# Crystals of space group R-3: calculated minimum direct gaps

For 9 crystals of space group R-3, the minimum direct gaps were calculated with WC in Quantum ESPRESSO. The values are collected in the following table. Structural relaxation preceded these calculations and was performed with PBEsol. The mean atomic mass in the table is not a calculated result but follows directly from the chemical formula.

```
crystal	mean atomic mass (u)	minimum direct gap (eV)
Li8ZrO6	16.2	5.198
KTaO3	53.6	4.730
MgGeO3	29.0	4.035
LiNbO3	29.6	3.973
MgTiO3	24.0	3.641
Li2TaSbO6	41.3	3.438
Li2TaNbO6	38.4	3.005
Li8PbO6	23.9	2.631
CaPdF6	32.6	2.198
```

Knowing the minimum direct gap of a crystal in this table gives no clear indication of its mean atomic mass.